Exercise: density of states near the Fermi level and net spin moment per atom for a set of films that contain cobalt

We calculated the density of states near the Fermi level and net spin moment per atom for 18 films that contain cobalt with LDA in SIESTA. The results are given in the table. Before these calculations, the crystal structures had been relaxed with PBE.

```
crystal         crystal structure                    film  DOS within 0.2 eV of the Fermi level (states/eV per atom)  net moment per atom (μB)
CoRuSi2(100)                 P2_1                   4.6 Å                                                       1.00                     0.000
BaCo2As2(101)              I4/mmm                   7.6 Å                                                       0.58                     0.000
Al2CoNi(110)               P4/mmm                   6.1 Å                                                       0.63                     0.000
HfCoNiSi2(100)              I-4m2                   5.6 Å                                                       0.97                     0.000
Al2CoPt(110)               P4/mmm                   6.4 Å                                                       0.54                     0.000
Al2CoCu(110)               P4/mmm                   8.2 Å                                                       0.58                     0.001
CoPtSi2(010)                    –  7 Å, Co at the surface                                                       0.63                     0.001
Ta2CoMo(110)              Heusler                   8.9 Å                                                       0.93                     0.088
Co3Mo(0001)              P6_3/mmc                   8.2 Å                                                       1.23                     0.343
Co2B(101)                  I4/mcm                   8.1 Å                                                       1.28                     0.634
CoAg(10-10)                  R-3m                   5.5 Å                                                       1.34                     0.880
CoRh(110)                  P4/mmm                   3.8 Å                                                       1.95                     0.951
Co2Pd(11-20)            CdI2 type                   5.3 Å                                                       1.13                     1.309
FeCoNi(100)                  I4mm                   3.7 Å                                                       1.36                     1.774
Fe2CoPt(010)                 Immm                   8.5 Å                                                       1.09                     1.965
Fe2CoNi(010)                   Cm                   6.3 Å                                                       1.12                     1.976
Fe2Co5(100)                  C2/m                   3.9 Å                                                       1.59                     2.054
MnFe2Co3(100)                   –  8 Å, Mn at the surface                                                       0.98                     2.386
```

- As a rule, though not without exceptions, the crystals with the higher density of states near the Fermi level were also those with the larger net spin moment per atom.
- One exception was CoAg(10-10). Its density of states near the Fermi level of 1.34 states/eV per atom was higher than the 0.98 states/eV per atom of MnFe2Co3(100), but its net spin moment per atom of 0.880 μB was smaller than the 2.386 μB of MnFe2Co3(100).
- The comparison of Co2B(101) and Fe2CoPt(010) gave a further exception. For Co2B(101) the density of states near the Fermi level came out higher, at 1.28 states/eV per atom against 1.09 states/eV per atom, and the net spin moment per atom came out smaller, at 0.634 μB against 1.965 μB.
- For the 5 entries that contain iron, the mean net spin moment per atom came to 2.031 μB, whereas the other entries gave 0.324 μB.
- The crystals HfCoNiSi2(100) and MnFe2Co3(100) had nearly the same density of states near the Fermi level, 0.97 states/eV per atom and 0.98 states/eV per atom, but clearly different net spin moments per atom, 0.000 μB and 2.386 μB.